# Crystals that contain cobalt, calculated mean nearest-neighbour distance and density

For 8 crystals that contain cobalt, mean nearest-neighbour distance and density were calculated with PBEsol, using Quantum ESPRESSO 7.5. The mean atomic mass is not a calculated result. It follows from the formula.

| crystal | structure | mean nearest-neighbour distance (Å) | density (g/cm³) | mean atomic mass (u) |
|---|---|---|---|---|
| NbCo2Mo | Cmmm | 2.6212 | 9.8 | 76.7 |
| CoRu | WC type | 2.5161 | 11.2 | 80.0 |
| Co2Ni4Pt3 | C2/m | 2.5104 | 14.3 | 104.2 |
| Al6CoNi3 | P3m1 | 2.4103 | 4.9 | 39.7 |
| Co3NiGe4 | R3 | 2.3690 | 9.1 | 65.8 |
| CoGe2 | rutile | 2.2707 | 6.9 | 68.1 |
| FeCoP | Pnma | 2.1540 | 7.7 | 48.6 |
| NaLiAlCoO4 | Cm | 1.9681 | 4.2 | 22.5 |

The mean nearest-neighbour distance is largest for NbCo2Mo, at 2.6212 Å, and smallest for NaLiAlCoO4, at 1.9681 Å. A larger mean nearest-neighbour distance is mostly found in crystals whose mean atomic mass is higher. Compare Co2Ni4Pt3 and NbCo2Mo: the mean atomic mass is higher for Co2Ni4Pt3 (104.2 u, against 76.7 u), but the mean nearest-neighbour distance is smaller (2.5104 Å, against 2.6212 Å). CoGe2 and Al6CoNi3 likewise go against the tendency. The mean atomic mass of CoGe2 is higher (68.1 u against 39.7 u), and still its mean nearest-neighbour distance is smaller (2.2707 Å against 2.4103 Å).